Computed formation energy and volume per atom in crystals that contain niobium

Calculations with PET-MAD-S 1.6, performed in UPET 0.3.1, provide the formation energy and volume per atom of the 19 crystals that contain niobium gathered in the following table.

```
crystal     structure  formation energy (eV/atom)  volume per atom (Å³)
NbTlSn2        P6_3mc                      0.3127                23.700
Hf7Nb2          P-6m2                      0.0649                21.111
Nb12BiSb3        Fm-3                     -0.2817                18.684
Nb6AlGa          Pm-3                     -0.2385                17.437
NbMoS3         P2_1/m                     -1.0830                17.421
ZrNbSi2          Immm                     -0.4243                16.973
TaNbW2           C2/m                     -0.0505                16.930
Nb2CuAg          P4mm                      0.1615                16.493
HfNbV4           R-3m                      0.0173                15.780
TiNbRu2        P4/mmm                     -0.5470                15.363
NbSi2          P6_222                     -0.5341                14.476
Nb2SiN           Amm2                     -0.6090                13.638
Zr2HfNb2N5         Cm                     -1.6509                11.612
ZrNbN2          Fd-3m                     -1.5435                11.480
HfTa4NbC6        P3m1                     -0.8038                11.332
HfNb3N4          C2/m                     -1.2504                11.173
Nb4CN3         Pmn2_1                     -1.1731                10.863
TiTaNbN3         Pmm2                     -1.5378                10.453
Ti4Nb2C3N3         Pm                     -1.3274                10.296
```

Among these crystals, NbTlSn2 has the largest volume per atom, at 23.700 Å³, while Ti4Nb2C3N3 has the smallest, at 10.296 Å³. In most cases, a crystal with a higher formation energy than another also has a larger volume per atom. An example of an exception is provided by Nb2CuAg and Nb12BiSb3. The formation energy is higher for Nb2CuAg (0.1615 eV/atom) than for Nb12BiSb3 (-0.2817 eV/atom), but the volume per atom is smaller for Nb2CuAg, at 16.493 Å³ against 18.684 Å³. For the 7 entries that contain nitrogen, the mean volume per atom comes to 11.359 Å³. The other entries average 17.142 Å³.